## Density, minimum direct gap and mean nearest-neighbour distance of crystals of space group P6_3mc

Below are density, minimum direct gap and mean nearest-neighbour distance of 8 crystals of space group P6_3mc. The values come from rev-vdW-DF2 calculations run in Quantum ESPRESSO 7.5.

```
crystal   density (g/cm³)  minimum direct gap (eV)  mean nearest-neighbour distance (Å)
MoTeS               6.662                    1.333                                2.533
BiTeCl              6.230                    1.195                                3.004
BiSeCl              5.988                    1.277                                2.883
BiSCl               5.417                    1.621                                2.805
SnSeS               5.165                    0.841                                2.659
Ga4TeSe3            5.071                    0.335                                2.494
GaInSeS             4.751                    0.649                                2.515
MgIn2S4             3.809                    0.539                                2.497
```

Mean nearest-neighbour distance ranges from 2.494 Å for Ga4TeSe3 to 3.004 Å for BiTeCl. In most pairs of crystals, the one with the larger mean nearest-neighbour distance also has the larger minimum direct gap. BiTeCl and MoTeS go against this tendency. BiTeCl has the larger mean nearest-neighbour distance (3.004 Å against 2.533 Å), yet its minimum direct gap is smaller: 1.195 eV against 1.333 eV.